# Crystals of two elements, computed Poisson's ratio and mean nearest-neighbour distance

This table holds calculated Poisson's ratio and mean nearest-neighbour distance for 10 crystals of two elements. The calculations used PBEsol as implemented in VASP.

| crystal | structure | Poisson's ratio | mean nearest-neighbour distance (Å) |
|---|---|---|---|
| AlB2 | P6/mmm | 0.23 | 1.947 |
| AlI | NiAs type | 0.23 | 3.212 |
| Si2Sn | I-4m2 | 0.25 | 2.487 |
| ScSe | NiAs type | 0.25 | 2.716 |
| Na3P | P6_3/mmc | 0.25 | 2.865 |
| CrC | rock salt | 0.28 | 2.019 |
| Al5Cu | I4/mcm | 0.31 | 2.573 |
| AlNi | Pmmn | 0.32 | 2.460 |
| PdPt | P4/mmm | 0.37 | 2.750 |
| NbAg3 | Fm-3m | 0.38 | 2.793 |

AlI has the largest mean nearest-neighbour distance in the table (3.212 Å), and AlB2 has the smallest mean nearest-neighbour distance (1.947 Å). No trend links the Poisson's ratio to the mean nearest-neighbour distance among the listed crystals.